Crystals that contain tin: mean nearest-neighbour distance, density and formation energy

Below are the mean nearest-neighbour distance, density and formation energy of 11 crystals that contain tin. We calculated them with PBEsol, using VASP 6.6.1. The mean atomic mass is not a calculated result. It follows directly from the formula.

| crystal | mean atomic mass (u) | mean nearest-neighbour distance (Å) | density (g/cm³) | formation energy (eV/atom) |
|---|---|---|---|---|
| Pd3Sn (Pmmn) | 109.49 | 2.7730 | 11.6 | -0.5166 |
| CoAu5Sn6 (P-3m1) | 146.34 | 2.7244 | 11.4 | -0.1926 |
| SnPb3 (Cu3Au type) | 185.08 | 3.4559 | 10.5 | -0.0028 |
| Ni2AgAuPd2Sn2 (P3m1) | 109.06 | 2.5043 | 10.2 | -0.0147 |
| PdSnTe2 (P2_1/m) | 120.08 | 2.6850 | 7.4 | -0.2420 |
| La6ZnSnC2 (P4/mmm) | 104.16 | 2.7710 | 6.4 | -0.2696 |
| Si3Sn2Pb3 (P3m1) | 117.91 | 2.6261 | 6.4 | 0.3190 |
| TiSnTe4 (Imma) | 112.83 | 2.7941 | 6.3 | -0.3684 |
| LiAlSn2O6 (R3) | 36.73 | 1.9671 | 5.8 | -2.1147 |
| TlCuSn2P4 (I-4) | 78.66 | 2.3774 | 5.6 | -0.0120 |
| Al5Sn (C2/m) | 42.27 | 2.8460 | 3.9 | 0.0838 |

Compare the mean atomic mass with the density. In most cases the crystal whose mean atomic mass is higher also has the higher density. PdSnTe2 is an exception. Its mean atomic mass is higher than that of Pd3Sn (120.08 u against 109.49 u). Yet its density is lower: 7.4 g/cm³ against 11.6 g/cm³.

PdSnTe2 is the less dense crystal, though its atoms are heavier. That comes down to volume. Each atom occupies 27.0 Å³ in PdSnTe2 and 15.7 Å³ in Pd3Sn. Mass divided by volume per atom gives the density. The highest density belongs to Pd3Sn, with 11.6 g/cm³. The lowest density belongs to Al5Sn, with 3.9 g/cm³.